Listed below are 11 films that contain silicon. Their band gap, electron affinity and surface energy relative to the bulk and H2 were calculated in Quantum ESPRESSO with PBEsol.

\begin{tabular}{lrrrrr}
\hline
crystal & crystal structure & film & band gap (eV) & electron affinity (eV) & surface energy against bulk and H2 (J/m²) \\
\hline
Si3Sn(100) & P2/m & 11.4 Å, H-capped & 0.427 & 4.010 & 0.3 \\
Si3Ge(010) & Cc & 6.7 Å, H-capped & 0.536 & 3.712 & 0.1 \\
Si2Ge3Sn(010) & Imm2 & 18.2 Å, H-capped & 0.413 & 3.701 & 0.2 \\
Si3Ge2C(100) & I-4m2 & 5.5 Å, H-capped & 0.467 & 3.679 & -0.2 \\
SiSn(010) & Amm2 & 12.7 Å, H-capped & 0.839 & 3.636 & 0.3 \\
Si5Ge(11-20) & P3m1 & 7.8 Å, H-capped & 1.114 & 3.562 & 0.2 \\
Si3GeSn2(100) & I-4m2 & 4.1 Å, H-capped & 1.357 & 3.495 & 0.3 \\
SiGe7(001) & C2/m & 8.0 Å, H-capped & 1.051 & 3.424 & 0.3 \\
SiGe(110) & zinc blende & 7.8 Å, H-capped & 1.143 & 3.400 & 0.3 \\
Si5Sn(11-20) & P3m1 & 4.0 Å, H-capped & 1.992 & 3.063 & 0.1 \\
Si2GeSn(11-20) & P3m1 & 4.1 Å, H-capped & 2.441 & 3.026 & 0.2 \\
\hline
\end{tabular}

Mostly, a crystal with a larger electron affinity has a smaller band gap. An exception is Si3Sn(100): its electron affinity is larger than that of Si2Ge3Sn(010) (4.010 eV against 3.701 eV), yet its band gap is larger (0.427 eV against 0.413 eV). Si3Sn(100) tops the table in electron affinity with 4.010 eV, and Si2GeSn(11-20) comes last with 3.026 eV.